This log entry collects the density of states near the Fermi level, degree of spin polarisation near the Fermi level and maximum atomic spin moment of 13 crystals that contain iron, calculated at the r2SCAN level in GPAW. Before these calculations, all crystal structures had been relaxed with PBE.

```
crystal,structure,DOS within 0.2 eV of the Fermi level (states/eV per atom),degree of spin polarisation (%),max. spin moment of an atom (μB)
FeCoB2,Pmn2_1,0.446,50,1.9
FeGe,P6/mmm,0.539,2,2.3
Fe2Ni,cubic Laves,0.668,27,2.7
Fe2Sb,P4/nmm,0.448,20,2.8
LaFePtSn2,I-4m2,0.408,5,2.8
FeNi,R-3m,0.915,70,2.9
Fe3Ni,Cu3Au type,0.978,74,2.9
CaFeCoBi2,I-4m2,0.546,48,2.9
FePd,R-3m,0.844,68,3.2
FePd,NiAs type,0.866,68,3.2
AlFeNiPt,F-43m,0.806,53,3.2
FePt,CsCl type,1.122,72,3.3
FeSe,wurtzite,0.897,86,3.4
```

Of all entries, FeSe comes out with the largest maximum atomic spin moment (3.4 μB) and FeCoB2 with the smallest maximum atomic spin moment (1.9 μB). On the whole, degree of spin polarisation near the Fermi level and maximum atomic spin moment rise together. Where the degree of spin polarisation near the Fermi level is higher, the maximum atomic spin moment is mostly larger too. Not every pair follows the tendency. The degree of spin polarisation near the Fermi level of FeCoB2 is higher than that of LaFePtSn2 (50 % versus 5 %), while its maximum atomic spin moment of 1.9 μB is smaller than the 2.8 μB of LaFePtSn2. Also off the trend are FeNi and AlFeNiPt. The degree of spin polarisation near the Fermi level of FeNi is higher (70 % against 53 %), while its maximum atomic spin moment is smaller than that of AlFeNiPt (2.9 μB against 3.2 μB).

Some of these crystals exist only on paper, and the calculations here do not show which of them can be made.